What we had here were 14 crystals that contain selenium, and for each of them we calculated the elastic constant C33, elastic constant C44, maximum zone-centre phonon frequency without LO shift and shear modulus with PBE+D3(BJ), using the unnamed code.

\begin{tabular}{lrrrrr}
\hline
crystal & structure & C33 (GPa) & C44 (GPa) & max. phonon at Γ, no LO shift (cm⁻¹) & shear modulus (GPa) \\
\hline
Sn3Se2S4 & P-3m1 & 29.87 & 11.1 & 338 & 21.79 \\
GeSn2Se6 & P-31m & 32.08 & 9.3 & 256 & 19.66 \\
Ga3InSe4 & P3m1 & 35.16 & 10.7 & 297 & 18.34 \\
GaInSe2 & R3m & 35.25 & 11.1 & 263 & 17.37 \\
HfSnSe2S2 & P3m1 & 36.45 & 8.8 & 327 & 21.97 \\
In2SeS & P-6m2 & 37.18 & 9.0 & 272 & 14.93 \\
Ga3InSeS3 & P3m1 & 38.42 & 9.3 & 336 & 19.05 \\
Bi3SbSe6 & R-3m & 44.66 & 28.7 & 187 & 24.31 \\
Sb2Se3 & R-3m & 47.05 & 29.9 & 206 & 26.23 \\
Zr2Hf3Se10 & P-3m1 & 47.39 & 14.5 & 263 & 27.00 \\
Sb2TeSe & P3m1 & 54.06 & 40.0 & 181 & 28.07 \\
HfTaSe4 & P-6m2 & 55.82 & 18.8 & 250 & 31.85 \\
Mo2Se3S & P-3m1 & 64.79 & 21.6 & 433 & 42.12 \\
Nb2Mo2TeSe7 & P3m1 & 68.42 & 12.6 & 336 & 30.00 \\
\hline
\end{tabular}

Looking down the shear modulus column, Mo2Se3S came out on top with 42.12 GPa, while In2SeS was at the other end with 14.93 GPa. When we lined up shear modulus against elastic constant C33, the crystals with a higher shear modulus mostly had a higher elastic constant C33 too, though not in every case. Sn3Se2S4 and In2SeS were among the cases that broke the trend. With 21.79 GPa, Sn3Se2S4 had a shear modulus that was higher than the 14.93 GPa of In2SeS, and still its elastic constant C33 of 29.87 GPa was lower than the 37.18 GPa of In2SeS. We grouped together the 4 crystals that contain indium. Their shear modulus averaged 17.42 GPa, while the other crystals averaged 27.30 GPa.